## Films that contain ruthenium: density of states near the Fermi level and work function

We calculated the density of states near the Fermi level and work function of 7 films that contain ruthenium with optB88-vdW, using CP2K 2026.2. The results are given in the table. Before these calculations, the structures were relaxed with PBEsol.

| crystal | crystal structure | film | DOS within 0.2 eV of the Fermi level (states/eV per atom) | work function (eV) |
|---|---|---|---|---|
| Al4CuRu(100) | I422 | 11.9 Å | 0.5 | 4.4 |
| AlRu3(010) | Immm | 6.5 Å | 1.0 | 5.2 |
| Ru3Re(0001) | P6_3/mmc | 6.4 Å | 0.8 | 5.2 |
| SrHfRu4Si4(010) | C2/m | 8.3 Å | 0.7 | 4.4 |
| GaRu3(0001) | P6_3/mmc | 4.3 Å | 1.2 | 5.1 |
| RhRu2(001) | Cmcm | 8.5 Å | 1.2 | 5.4 |
| RuMoN2(11-20) | P6_3/mmc | 5.7 Å | 0.6 | 4.8 |

The density of states near the Fermi level and the work function tend to rise together. Compare GaRu3(0001) and AlRu3(010). The density of states near the Fermi level is 1.2 states/eV per atom for GaRu3(0001) and 1.0 states/eV per atom for AlRu3(010). The work function of GaRu3(0001), 5.1 eV, is nevertheless smaller than that of AlRu3(010), 5.2 eV.